Below are the work function and density of states near the Fermi level for 13 films with (100) faces. I computed every value with r2SCAN in VASP. The crystal structures had been relaxed with PBEsol before these calculations.

| crystal | crystal structure | film | work function (eV) | DOS within 0.2 eV of the Fermi level (states/eV per atom) |
|---|---|---|---|---|
| ZrHfTi4N6(100) | C2/m | 9.2 Å | 3.23 | 0.330 |
| Ta7Al2W5(100) | – | 11 Å, Al at the surface | 3.49 | 0.636 |
| Ti8CN3(100) | Cmmm | 7.0 Å | 3.50 | 0.840 |
| Mg2Hg(100) | Pnma | 12.2 Å | 3.63 | 0.304 |
| Hf4CdPt(100) | C2/m | 5.6 Å | 3.90 | 1.916 |
| MgAg3(100) | I4/mmm | 10.2 Å | 3.95 | 0.371 |
| TiPt(100) | Pmma | 11.4 Å | 4.07 | 0.851 |
| LaRu2Si2(100) | I4/mmm | 4.2 Å | 4.12 | 0.728 |
| TiCoSi(100) | Pnma | 12.1 Å | 4.90 | 0.827 |
| Pt3Si2Ge(100) | – | 8 Å, Ge at the surface | 4.92 | 0.394 |
| Ni3Mo(100) | Pmmn | 8.4 Å | 5.06 | 0.831 |
| VO2(100) | P4_2/mnm | 4.5 Å | 5.72 | 0.334 |
| RuO2(100) | rutile | 8.9 Å | 5.78 | 0.499 |

Hf4CdPt(100) has the highest density of states near the Fermi level in the table (1.916 states/eV per atom), and Mg2Hg(100) has the lowest density of states near the Fermi level (0.304 states/eV per atom). In these crystals the work function and the density of states near the Fermi level look unrelated.